Point defects in crystals that contain germanium: density of states near the Fermi level, change in volume per atom, distance to the site's neighbours and maximum atomic spin moment

The density of states near the Fermi level, change in volume per atom, distance to the site's neighbours and maximum atomic spin moment given here for 6 point defects in crystals that contain germanium are results of PBEsol calculations carried out with the unnamed code.

| crystal | crystal structure | defect | DOS within 0.4 eV of the Fermi level (states/eV per atom) | change in volume (%) | mean distance to neighbours (Å) | max. spin moment of an atom (μB) |
|---|---|---|---|---|---|---|
| Ni4Si3Ge | Pm | Mn-doped, cell of 32 atoms | 0.3 | 0.257 | 2.4810 | 0.7 |
| Si5Ge4C | R3m | V-doped, cell of 30 atoms | 0.2 | 0.190 | 2.3898 | 1.1 |
| Sr2Ni2SiGe | Pmm2 | 25% Fe | 0.8 | 0.684 | 2.3237 | 1.8 |
| Mn2Ge | P6_3/mmc | 8.33% As | 1.0 | -0.270 | 2.5484 | 2.1 |
| TiVGe4 | F222 | Mn-doped, cell of 36 atoms | 0.5 | 0.016 | 2.7251 | 2.3 |
| Mn2IrGe | F-43m | As-doped, cell of 32 atoms | 0.7 | 0.200 | 2.5133 | 3.1 |

A tendency is seen for the distance to the site's neighbours to be smaller in crystals whose change in volume per atom is larger. Mn-doped Ni4Si3Ge does not follow this tendency. Compared with V-doped Si5Ge4C, it has the larger change in volume per atom (0.257 % against 0.190 %), but the larger distance to the site's neighbours (2.4810 Å against 2.3898 Å). Mn-doped TiVGe4 has the largest distance to the site's neighbours of the table, 2.7251 Å, and Sr2Ni2SiGe with 25% Fe the smallest, 2.3237 Å. The 3 crystals that contain silicon have a mean distance to the site's neighbours of 2.3982 Å, the others one of 2.5956 Å.